Below are 14 point defects in crystals that contain nitrogen. For each, defect formation energy and density of states near the Fermi level were computed with r2SCAN in VASP.

| crystal | crystal structure | defect | defect formation energy (eV) | DOS within 0.4 eV of the Fermi level (states/eV per atom) |
|---|---|---|---|---|
| V5P3N | P6_3/mcm | V vacancy (8-fold site), cell of 35 atoms | 0.522 | 0.75 |
| Nb2Cr2CN | P2_1/m | Cr vacancy (next to 1 C), cell of 23 atoms | 3.016 | 0.46 |
| W2MoN3 | P-6m2 | N vacancy (next to 3 Mo and 3 W), cell of 23 atoms | 0.244 | 0.44 |
| ZrTi3N4 | Pm-3m | Ti-on-Zr antisite, cell of 32 atoms | -0.450 | 0.42 |
| ZrHfTi2N4 | Pmmm | Hf-on-Zr antisite, cell of 32 atoms | -0.206 | 0.40 |
| Zr2HfTi2N5 | Cm | Ti-on-Zr antisite (site 2 of 2), cell of 30 atoms | 0.129 | 0.38 |
| NbMoN2 | Pmm2 | Nb-on-Mo antisite, cell of 32 atoms | -1.860 | 0.36 |
| HfWCN | P3m1 | H interstitial, cell of 37 atoms | -0.473 | 0.32 |
| TaNbCN | R3m | O interstitial, cell of 29 atoms | 0.495 | 0.29 |
| TaNb3N4 | P-6m2 | Nb vacancy (site 2 of 2), cell of 31 atoms | 2.486 | 0.27 |
| TaBiSN2 | P-6m2 | N vacancy (4-fold site), cell of 29 atoms | 0.364 | 0.20 |
| TiMoN2 | Pmm2 | Mo-on-Ti antisite, cell of 32 atoms | 2.567 | 0.18 |
| Ga5PN4 | R3m | Ga interstitial, cell of 31 atoms | 4.739 | 0.10 |
| TaNbN2 | Cm | Ta-on-Nb antisite (site 2 of 2), cell of 24 atoms | 0.059 | 0.06 |

Across these rows, density of states near the Fermi level and defect formation energy vary without a clear pattern. At the top for density of states near the Fermi level stands the V vacancy in V5P3N, with 0.75 states/eV per atom. At the bottom stands the Ta-on-Nb antisite in TaNbN2, with 0.06 states/eV per atom.

These defect energies assume no charge and exchange of atoms with the pure elements.